Lattice parameter a, Fermi velocity, density of states near the Fermi level and density computed for crystals of the CsCl type

GPAW was used to calculate the lattice parameter a, Fermi velocity, density of states near the Fermi level and density of 10 crystals of the CsCl type with LDA, and the results were entered in the table. LDA usually gives volumes slightly smaller than measured ones, so the densities here were expected to be slightly too high.

```
crystal,a (Å),mean Fermi velocity (×10⁵ m/s),DOS within 0.2 eV of the Fermi level (states/eV per atom),density (g/cm³)
MgTl,3.56,14.00,0.4,8.43
InSb,3.69,11.45,0.6,7.82
LuHg,3.55,4.56,0.8,13.95
ZrHf,3.46,4.33,1.6,10.79
LuCd,3.55,4.25,0.8,10.65
TiTa,3.20,4.02,1.9,11.65
LuZn,3.38,3.68,0.9,10.35
TiNi,2.94,3.57,1.3,6.99
YTl,3.69,3.50,0.7,9.72
FeNi,2.77,2.42,1.6,8.94
```

A higher density of states near the Fermi level mostly went together with a smaller lattice parameter a. Compared with TiNi, ZrHf had a higher density of states near the Fermi level, 1.6 states/eV per atom against 1.3 states/eV per atom, but a larger lattice parameter a, 3.46 Å against 2.94 Å, contrary to the tendency.